Table of calculated volume per atom and density for crystals of space group I4/mmm

Calculations with PBEsol in the unnamed code were carried out for 14 crystals of space group I4/mmm. The table gives the resulting volume per atom and density. Mean atomic masses are included for reference. They follow from the formula and are not outputs of the calculations.

| crystal | volume per atom (Å³) | density (g/cm³) | mean atomic mass (u) |
|---|---|---|---|
| Rb | 86.7 | 1.6 | 85 |
| Ba | 58.1 | 3.9 | 137 |
| In | 25.6 | 7.5 | 115 |
| Cd | 21.3 | 8.8 | 112 |
| Ta2O5 | 18.8 | 5.6 | 63 |
| Au | 17.1 | 19.1 | 197 |
| Ti | 16.5 | 4.8 | 48 |
| CaFe2As2 | 15.7 | 6.4 | 60 |
| Sr3Zr2O7 | 14.7 | 5.2 | 46 |
| Cu2Au | 13.3 | 13.5 | 108 |
| Ta4N3 | 11.6 | 15.7 | 109 |
| Ti3O4 | 9.7 | 5.1 | 30 |
| Mn3N2 | 9.2 | 6.9 | 39 |
| Be12Mo | 8.3 | 3.1 | 16 |

The largest volume per atom in the table belongs to Rb (86.7 Å³), the smallest to Be12Mo (8.3 Å³). Crystals with a higher mean atomic mass tend to have a larger volume per atom as well, although the relation is not strict. Not every pair follows the trend, however. Au has a higher mean atomic mass than Rb, with 197 u compared with 85 u, but its volume per atom of 17.1 Å³ is smaller than the 86.7 Å³ of Rb.